**A look at films with (100) faces through their density of states near the Fermi level, surface energy and work function**

None of the numbers in this table were measured. They are the density of states near the Fermi level, surface energy and work function of 10 films with (100) faces, computed with PBEsol in VASP 6.6.1.

| crystal | crystal structure | film | DOS within 0.2 eV of the Fermi level (states/eV per atom) | surface energy (J/m²) | work function (eV) |
|---|---|---|---|---|---|
| AlCuRu2(100) | Pmn2_1 | 8.6 Å | 0.885 | 1.90 | 4.93 |
| IrRu(100) | C2/m | 4.4 Å | 1.490 | 2.72 | 5.34 |
| Al4Ag3(100) | C2/m | 5.7 Å | 0.385 | 1.14 | 4.22 |
| HfTiN(100) | Pmn2_1 | 7.8 Å | 0.816 | 2.72 | 3.26 |
| Fe3Co(100) | Pmma | 7.9 Å | 0.809 | 2.77 | 4.95 |
| SrSnP(100) | P4/nmm | 6.5 Å | 0.249 | 0.73 | 3.35 |
| NiSi(100) | Pnma | 12.8 Å | 0.427 | 2.44 | 4.88 |
| NbVO4(100) | Imm2 | 5.9 Å | 0.370 | 0.50 | 4.21 |
| GaSb(100) | I-4m2 | 16.4 Å | 0.391 | 0.48 | 4.21 |
| AlGa(100) | Cmmm | 14.2 Å | 0.385 | 0.81 | 4.25 |

No crystal here exceeds IrRu(100) in density of states near the Fermi level, which reaches 1.490 states/eV per atom, and none falls below SrSnP(100), at 0.249 states/eV per atom. The density of states near the Fermi level and the surface energy are broadly linked, in that crystals with a higher density of states near the Fermi level mostly show a higher surface energy. Compare AlCuRu2(100) and Fe3Co(100): the density of states near the Fermi level is higher for AlCuRu2(100) (0.885 states/eV per atom, against 0.809 states/eV per atom), while the surface energy is lower (1.90 J/m², against 2.77 J/m²). GaSb(100) and SrSnP(100) also go against the trend. Although GaSb(100) has the higher density of states near the Fermi level of the two (0.391 states/eV per atom versus 0.249 states/eV per atom), the surface energy of GaSb(100) is lower: 0.48 J/m², compared with 0.73 J/m² for SrSnP(100).